Here we look at 14 crystals that contain indium. The table shows their density and volume per atom. We calculated these values with PBE, using VASP 6.6.1.

```
crystal    structure  density (g/cm³)  volume per atom (Å³)
Ga3InN4        Pm-3m              7.3                  10.8
InCuO       P6_3/mmc              7.3                  14.8
InSi2B3        P-3m1              3.7                  15.3
In3C2          P-3m1              6.5                  18.9
In2CdO2         Ibam              6.2                  20.1
InAs           Fd-3m              6.9                  22.7
InAs2          P-3m1              6.3                  23.4
In3Cu          Im-3m              6.7                  25.3
InSe2         rutile              5.2                  28.9
ScInTeSe       P-6m2              5.3                  28.9
In2Sb           Pnnm              5.8                  33.5
InSe              P1              4.8                  33.6
In3Sb         P6/mmm              5.0                  38.5
Cs3In     Cu3Au type              3.0                  70.6
```

The volume per atom and the density tend to move in opposite directions. Where the volume per atom is larger, the density is usually lower. A few crystals may not follow this. Take In3Cu and InSi2B3 as a counterexample. Their volume per atom values are 25.3 Å³ and 15.3 Å³. Their density values are 6.7 g/cm³ and 3.7 g/cm³. So In3Cu has the larger volume per atom, but its density is higher. Why is In3Cu denser than InSi2B3? Its atoms take up more room, so that is not the answer. The answer is mass. The atoms of In3Cu weigh 102.00 u on average, and those of InSi2B3 weigh 33.90 u. Density is mean atomic mass over volume per atom, and here the mass wins.